### Computed electron affinity, ionisation energy and band gap for films that contain oxygen

The table below lists the electron affinity, ionisation energy and band gap of 7 films that contain oxygen, calculated with HSE03 in VASP 6.6.1. The geometries had been optimized with r2SCAN prior to the calculations reported here.

```
crystal        crystal structure    film  electron affinity (eV)  ionisation energy (eV)  band gap (eV)
ZnO(110)               rock salt   6.0 Å                   4.704                    6.01          1.302
Zn2AgBO4(100)              I-42m  11.8 Å                   5.334                    7.20          1.867
TiSiO4(010)                 Cmmm  15.7 Å                   6.279                    8.37          2.087
BiVO4(001)                I4_1/a   8.7 Å                   4.996                    7.87          2.873
MgZnO2(11-20)                R3m   6.5 Å                   3.152                    6.42          3.272
ScOF(010)                 P2_1/c   5.1 Å                   1.253                    4.55          3.301
NbInO4(001)                 P2/c   5.1 Å                   3.956                    7.80          3.847
```

Among these crystals, TiSiO4(010) has the largest electron affinity, at 6.279 eV, and ScOF(010) the smallest, at 1.253 eV. A crystal with a larger electron affinity usually also has a higher ionisation energy, with some exceptions. The comparison of ZnO(110) with MgZnO2(11-20) departs from the trend: the electron affinity is 4.704 eV for ZnO(110) and 3.152 eV for MgZnO2(11-20), but the ionisation energy is 6.01 eV and 6.42 eV, so ZnO(110) has the lower value.